The table below gives the density of states near the Fermi level and substitution energy for 11 point defects in crystals that contain sulfur, all of them calculated with r2SCAN+D3(BJ) in VASP 6.6.1.

| crystal | crystal structure | defect | DOS within 0.4 eV of the Fermi level (states/eV per atom) | substitution energy (eV) |
|---|---|---|---|---|
| TaS2 | R-3m | F-doped, cell of 24 atoms | 0.45 | −1.85 |
| TaMo3S8 | P-6m2 | Cl-doped, cell of 36 atoms | 0.31 | −0.60 |
| Pt4Te7S | P3m1 | Bi-doped, cell of 36 atoms | 0.33 | −0.08 |
| Pt4Se5S3 | P3m1 | P-doped, cell of 36 atoms | 0.14 | 0.26 |
| Nb2PdSe2S4 | C2/m | Ga-doped, cell of 45 atoms | 0.15 | 0.46 |
| TaMoS4 | Pmmn | Se-doped, cell of 24 atoms | 0.38 | 0.52 |
| NbS2 | CdI2 type | N-doped, cell of 27 atoms | 0.42 | 0.75 |
| W3MoTe4S4 | Pm | P-doped, cell of 24 atoms | 0.23 | 1.25 |
| TaMoSeS3 | P3m1 | P-doped, cell of 24 atoms | 0.33 | 2.22 |
| TiMoS4 | P-6m2 | Sb-doped, cell of 24 atoms | 0.42 | 2.34 |
| Hf3Te2S4 | P3m1 | Nb-doped, cell of 36 atoms | 0.27 | 2.65 |

Knowing the density of states near the Fermi level of a crystal here gives no clear indication of its substitution energy. At 2.65 eV, the substitution energy of Nb-doped Hf3Te2S4 is the highest in the table. The lowest substitution energy, −1.85 eV, belongs to F-doped TaS2. Defect energies are for neutral defects, with atoms taken from or returned to the pure elements.